### The densities of states near the Fermi level of crystals that contain tellurium

With LDA in GPAW with local orbitals, the densities of states near the Fermi level were calculated for 9 crystals that contain tellurium. The results are listed in the table. Before these calculations, the structures had been relaxed with rev-vdW-DF2. The mean atomic mass is fixed by the formula. It is not obtained from the calculations.

| crystal | mean atomic mass (u) | DOS within 0.2 eV of the Fermi level (states/eV per atom) |
|---|---|---|
| ReTe2 (CdI2 type) | 147.1 | 0.877 |
| MoSnTe4 (P-3m1) | 120.8 | 0.808 |
| TiPtTe4 (P2/m) | 125.6 | 0.598 |
| TaMoTe4 (P-6m2) | 131.2 | 0.534 |
| FeCoTeSe (Pmm2) | 80.3 | 0.530 |
| Au2Ge2Te5 (P-3m1) | 130.8 | 0.408 |
| Ga2Ge2Te5 (P-3m1) | 102.5 | 0.369 |
| SnTeS (P3m1) | 92.8 | 0.334 |
| Mn2Ge2TeSe3 (Pm) | 77.5 | 0.232 |

Of all entries, the density of states near the Fermi level of ReTe2 is highest (0.877 states/eV per atom). That of Mn2Ge2TeSe3 is lowest (0.232 states/eV per atom). When the crystals are compared, a higher mean atomic mass is usually matched by a higher density of states near the Fermi level. TaMoTe4 is an exception. Its mean atomic mass is higher than that of MoSnTe4 (131.2 u against 120.8 u). Yet its density of states near the Fermi level, 0.534 states/eV per atom, is lower than that of MoSnTe4, 0.808 states/eV per atom. Ga2Ge2Te5 and FeCoTeSe also go against the tendency. Ga2Ge2Te5 has the higher mean atomic mass (102.5 u against 80.3 u). Yet its density of states near the Fermi level is lower than that of FeCoTeSe: 0.369 states/eV per atom against 0.530 states/eV per atom.